For 17 crystals that contain zirconium, shear modulus and bulk modulus were computed at the PBE level using GPAW and are summarized in the table.

```
crystal	structure	shear modulus (GPa)	bulk modulus (GPa)
ZrMoTe8	P422	21.07	33
ZrZnF6	Fm-3m	29.93	81
ZrHf	WC type	46.10	101
Zr3Te2S	R32	59.40	102
ZrAl3	Cu3Au type	65.86	104
ZrHf3	P-6m2	52.10	106
Zr3TeS2	R32	66.63	114
ZrSi	rock salt	46.29	114
ZrCu2Ag	Heusler	35.88	123
ZrSiS	P4/nmm	86.99	127
ZrTaGe2	Pmmm	60.07	134
ZrPtSn	half-Heusler	63.61	134
Ba2ZrTiO6	P4mm	86.13	135
Mg2ZrHfO6	R3	72.26	146
PbZrO3	cubic perovskite	78.84	157
Zr2SN2	P6_3/mmc	72.63	161
ZrTiN2	P4/mmm	166.42	258
```

A higher shear modulus is mostly accompanied by a higher bulk modulus. Compared with ZrCu2Ag, Zr3Te2S has a higher shear modulus (59.40 GPa against 35.88 GPa), while its bulk modulus is lower (102 GPa against 123 GPa). A further deviation occurs for ZrSiS and Mg2ZrHfO6. With shear modulus values of 86.99 GPa and 72.26 GPa, ZrSiS has the higher shear modulus, yet its bulk modulus (127 GPa) is lower than that of Mg2ZrHfO6 (146 GPa).